A comparison of minimum optical phonon frequency, formation energy, minimum direct gap and maximum zone-centre phonon frequency without LO shift among crystals that contain hafnium

This section collects the minimum optical phonon frequency, formation energy, minimum direct gap and maximum zone-centre phonon frequency without LO shift of 6 crystals that contain hafnium. Every value was obtained from LDA calculations carried out in SIESTA 5.4.2.

```
crystal	structure	min. optical phonon at Γ (cm⁻¹)	formation energy (eV/atom)	minimum direct gap (eV)	max. phonon at Γ, no LO shift (cm⁻¹)
MgHf2ZnO6	R3	125.0	-3.405	4.7	681.5
Sr2HfPbO6	C2/m	50.3	-3.062	2.1	751.2
MgHfO3	I4/mcm	-280.5	-3.386	2.1	934.6
Zr3HfS8	P-43m	19.9	-1.642	0.7	391.8
Hf2SiGeO8	I-4m2	95.0	-3.287	4.8	996.8
Sr2HfSnO6	C2/m	73.5	-3.355	4.1	810.7
```

At 4.8 eV, the minimum direct gap of Hf2SiGeO8 is largest among these crystals, and at 0.7 eV, that of Zr3HfS8 is smallest. In these crystals, a larger minimum direct gap generally goes along with a higher minimum optical phonon frequency. Comparing MgHfO3 with Zr3HfS8 shows a departure from the tendency: MgHfO3 has the larger minimum direct gap (2.1 eV versus 0.7 eV) but the lower minimum optical phonon frequency (-280.5 cm⁻¹ versus 19.9 cm⁻¹). An imaginary phonon frequency is shown in the table as a negative value. Any such value means that this form of the structure is not stable.